### Calculated density and volume per atom of crystals of space group P3m1

For 14 crystals of space group P3m1, the density and volume per atom have been calculated with PBE, using VASP. The results are collected in the table below. The mean atomic mass is included for reference. It is obtained from the formula and does not depend on the calculations.

| crystal | mean atomic mass (u) | density (g/cm³) | volume per atom (Å³) |
|---|---|---|---|
| SiC2 | 17.37 | 3.21 | 9.00 |
| Al2GaN3 | 27.62 | 4.16 | 11.03 |
| Al2GaP3 | 36.10 | 2.87 | 20.87 |
| Li3Ge4N | 40.67 | 4.06 | 16.62 |
| AlRuN | 47.35 | 6.48 | 12.14 |
| Zn2CdO3 | 48.53 | 5.84 | 13.80 |
| La3AlN4 | 62.47 | 5.33 | 19.45 |
| In2SiS | 72.45 | 4.09 | 29.40 |
| LuCuS2 | 75.66 | 6.30 | 19.94 |
| TiPdSe2 | 78.06 | 6.25 | 20.75 |
| AlIn2As3 | 80.23 | 4.85 | 27.49 |
| Cd2TeO | 92.10 | 6.01 | 25.43 |
| RbTlS | 107.30 | 4.90 | 36.37 |
| LaHfO | 111.13 | 8.58 | 21.50 |

Where the volume per atom is larger, the mean atomic mass is usually higher too. This does not hold for Al2GaP3 and Zn2CdO3. The volume per atom is 20.87 Å³ for Al2GaP3 and 13.80 Å³ for Zn2CdO3, while the mean atomic mass is 36.10 u and 48.53 u, so the mean atomic mass of Al2GaP3 is lower. A similar departure is observed when In2SiS is compared with LaHfO. The volume per atom is larger for In2SiS (29.40 Å³) than for LaHfO (21.50 Å³), whereas the mean atomic mass of In2SiS (72.45 u) is lower than that of LaHfO (111.13 u). The 3 crystals that contain sulfur have a mean volume per atom of 28.57 Å³, compared with 18.01 Å³ for the others. The volume per atom ranges from 9.00 Å³ for SiC2 to 36.37 Å³ for RbTlS. For Al2GaP3 and TiPdSe2, the volumes per atom agree closely, at 20.87 Å³ and 20.75 Å³, whereas the mean atomic masses, 36.10 u and 78.06 u, are clearly distinct.